# Data for point defects in crystals that contain tungsten: calculated defect formation energy and gap between filled and empty levels

The table below lists the defect formation energy and gap between filled and empty levels of 13 point defects in crystals that contain tungsten. All values were calculated with rVV10 in VASP 6.6.1.

| crystal | crystal structure | defect | defect formation energy (eV) | gap between filled and empty levels (eV) |
|---|---|---|---|---|
| W3MoSe8 | Imm2 | Se vacancy (site 2 of 4), cell of 23 atoms | 2.8 | 0.6 |
| WMoS4 | P-3m1 | W vacancy, cell of 35 atoms | 5.2 | 0.1 |
| WMo3Te4Se4 | P3m1 | W-on-Mo antisite (site 3 of 3), cell of 36 atoms | 0.5 | 0.4 |
| WMo3Te8 | P-6m2 | W-on-Te antisite (site 3 of 4), cell of 36 atoms | 4.3 | 0.0 |
| WMo3Te7Se | P3m1 | W-on-Te antisite (site 5 of 7), cell of 36 atoms | 4.3 | 0.0 |
| WMoTe3S | P3m1 | S vacancy, cell of 23 atoms | 3.8 | 0.1 |
| WMoSe3S | Pmn2_1 | Se vacancy (site 3 of 3), cell of 23 atoms | 2.8 | 0.3 |
| WMoSe4 | P-6m2 | Se vacancy (next to 3 W), cell of 23 atoms | 2.8 | 0.6 |
| W2Mo2TeS7 | Cm | S vacancy (site 2 of 7), cell of 23 atoms | 3.2 | 0.1 |
| W3MoS8 | P-6m2 | Mo-on-W antisite (site 2 of 2), cell of 36 atoms | −0.2 | 0.8 |
| WMoO6 | Pm | O vacancy (site 1 of 6), cell of 31 atoms | 2.9 | 0.0 |
| W4Te5S3 | P3m1 | Te vacancy (site 3 of 5), cell of 47 atoms | 1.6 | 0.2 |
| WMoTe2S2 | P-6m2 | Mo-on-Te antisite, −1.6% biaxial strain in the (0001) plane, cell of 24 atoms | 2.9 | 0.0 |

As a rule, crystals with a higher defect formation energy have a smaller gap between filled and empty levels, though the tendency is not strict. The W vacancy in WMoS4 and the O vacancy in WMoO6 show an exception. The defect formation energy is higher for the W vacancy in WMoS4 (5.2 eV, against 2.9 eV for the O vacancy in WMoO6), yet the gap between filled and empty levels of the W vacancy in WMoS4 is larger: 0.1 eV against 0.0 eV. Of the crystals listed, the W vacancy in WMoS4 has the highest defect formation energy, at 5.2 eV, and the Mo-on-W antisite in W3MoS8 has the lowest defect formation energy, at −0.2 eV.